**Calculated defect formation energy and maximum shift of a host atom for point defects in crystals that contain lithium**

Here are 7 point defects in crystals that contain lithium, each with its defect formation energy and maximum shift of a host atom. None of these numbers is measured. They come from SevenNet-l3i5 calculations that I ran in SevenNet.

```
crystal,crystal structure,defect,defect formation energy (eV),max. shift of a host atom (Å)
Li4Fe3MoP4,Amm2,"Li vacancy (next to 4 Fe and 5 P), cell of 23 atoms",1.55,0.04
LiCoAs,P4/nmm,"Li vacancy, cell of 23 atoms",1.13,0.05
Li6PBrO5,F-43m,"Li interstitial, cell of 53 atoms",0.81,0.13
LiIO3,P6_3,"F interstitial, cell of 31 atoms",-0.44,1.64
NaLiY2O4,P2_1,"Li-on-Na antisite, cell of 32 atoms",-0.55,0.11
Li,bcc,"H interstitial, cell of 55 atoms",-0.73,0.34
Li2IrReO6,R3,"Li interstitial, cell of 41 atoms",-1.76,0.47
```

The largest maximum shift of a host atom in the table belongs to the F interstitial in LiIO3, at 1.64 Å, and the smallest to the Li vacancy in Li4Fe3MoP4, at 0.04 Å. Crystals with a higher defect formation energy mostly turn out to have a smaller maximum shift of a host atom. The rule does not hold for the F interstitial in LiIO3 compared with the H interstitial in Li. Its defect formation energy is higher (-0.44 eV versus -0.73 eV), but its maximum shift of a host atom is larger (1.64 Å versus 0.34 Å). All defects here are neutral, and I give their energies for atoms exchanged with the pure elements.